This table holds 9 crystals that contain zinc. Each row gives the transverse speed of sound, Young's modulus and density, calculated with PBE in GPAW.

\begin{tabular}{lrrrr}
\hline
crystal & structure & transverse speed of sound (km/s) & Young's modulus (GPa) & density (g/cm³) \\
\hline
MgZnBeTe3 & P3m1 & 2.1 & 52.4 & 4.650 \\
Li4Zn3CdAs4 & P-43m & 2.8 & 89.7 & 4.737 \\
ZnCl2 & I-42d & 1.4 & 13.0 & 2.694 \\
Mg3ZnO4 & P3m1 & 3.7 & 122.9 & 3.423 \\
ZnHg2Te3 & Imm2 & 1.5 & 41.1 & 6.911 \\
MgZnGeO4 & Imma & 4.0 & 205.5 & 5.053 \\
Zn4SO3 & P-43m & 2.7 & 101.8 & 5.061 \\
ZnBeCdTe3 & P3m1 & 2.0 & 54.3 & 5.412 \\
ZnAg3 & Cu3Au type & 1.7 & 73.4 & 9.468 \\
\hline
\end{tabular}

ZnAg3 has the highest density in the table, at 9.468 g/cm³. ZnCl2 has the lowest, at 2.694 g/cm³. Compare the density with the transverse speed of sound. No clear trend links them in this set. MgZnGeO4 and Zn4SO3 have nearly the same density, 5.053 g/cm³ and 5.061 g/cm³. Their transverse speed of sound differs clearly: 4.0 km/s against 2.7 km/s.